This table lists the band gap, density and volume per atom of 12 crystals of two elements. The values were calculated with r2SCAN+D3(BJ) in the unnamed plane-wave code. The mean atomic mass follows from the formula alone. No calculation was needed for it.

```
crystal,structure,band gap (eV),density (g/cm³),volume per atom (Å³),mean atomic mass (u)
BiBr,C2/m,0.87,6.843,35.1,144.44
Bi2Se3,R3m,0.52,7.423,29.3,130.97
RhRu11,Amm2,0.00,12.577,13.4,101.22
NbSe2,P6_3/mmc,0.00,6.229,22.3,83.62
IrO2,Pa-3,0.00,12.895,9.6,74.74
GaSe,P6_3/mmc,1.50,5.022,24.6,74.35
TiSe2,R3m,0.00,5.174,22.0,68.60
Se2C,rutile,2.49,3.059,30.7,56.65
AlAs,zinc blende,1.79,3.744,22.6,50.95
VSi2,P6_222,0.00,4.835,12.3,35.70
GeO2,P6_3/mmc,3.80,2.809,20.6,34.88
MgS,R3m,4.22,2.095,22.3,28.18
```

When the density is higher, the band gap is usually smaller. The trend does not hold for BiBr and VSi2. BiBr has a density of 6.843 g/cm³, while VSi2 has 4.835 g/cm³. However, BiBr has a band gap of 0.87 eV, which is larger than the 0.00 eV of VSi2.